All values below come from vdW-DF-cx calculations in SIESTA and give the Fermi velocity and degree of spin polarisation near the Fermi level of 7 crystals that contain cobalt. A prior relaxation with PBEsol supplies the structures used here.

| crystal | mean Fermi velocity (×10⁵ m/s) | degree of spin polarisation (%) |
|---|---|---|
| FeCoNiPd (Pmm2) | 2.72 | 71 |
| CoRh (C2/m) | 2.74 | 3 |
| CoPt (CsCl type) | 2.27 | 79 |
| FeCo2Pt (P4/mmm) | 3.15 | 43 |
| Co2NiRh (P3m1) | 2.74 | 29 |
| AlCoNiCu (P4mm) | 2.32 | 56 |
| CoRh (CsCl type) | 2.77 | 52 |

Sorting by Fermi velocity roughly reverses the order by degree of spin polarisation near the Fermi level: the higher the Fermi velocity, the lower the degree of spin polarisation near the Fermi level, on the whole. Exceptions exist, among them FeCo2Pt and CoRh (C2/m). The Fermi velocity of FeCo2Pt is higher (3.15 ×10⁵ m/s versus 2.74 ×10⁵ m/s), while its degree of spin polarisation near the Fermi level is higher (43 % versus 3 %).